# Results for crystals that contain antimony: effective electron mass and band gap

Calculated values of effective electron mass and band gap follow for 9 crystals that contain antimony. Method: TPSS. Program: VASP.

| crystal | electron mass (mₑ) | band gap (eV) |
|---|---|---|
| Cs3SbAsBr9 (P3m1) | 0.506 | 2.22 |
| Cs3SbAsI9 (P3m1) | 0.343 | 1.72 |
| Rb2AgSbCl6 (Fm-3m) | 0.363 | 1.43 |
| Rb2Mg2SbP (P4mm) | 0.188 | 1.22 |
| CuSbF4 (R-3m) | 1.056 | 0.95 |
| Al2SbAs (P-4m2) | 0.152 | 0.82 |
| Al2SbAs (R3m) | 0.112 | 0.63 |
| MgSnSbP (I2_12_12_1) | 0.084 | 0.53 |
| KGeSb (P6_3mc) | 0.075 | 0.40 |

Cs3SbAsBr9 has the largest band gap in the table, at 2.22 eV. KGeSb has the smallest, at 0.40 eV. Sorting by band gap roughly sorts by effective electron mass too. A larger band gap mostly means a larger effective electron mass. The trend fails for Cs3SbAsI9 and CuSbF4. Of the two, Cs3SbAsI9 has the larger band gap, at 1.72 eV against 0.95 eV. Yet its effective electron mass of 0.343 mₑ is smaller than the 1.056 mₑ of CuSbF4.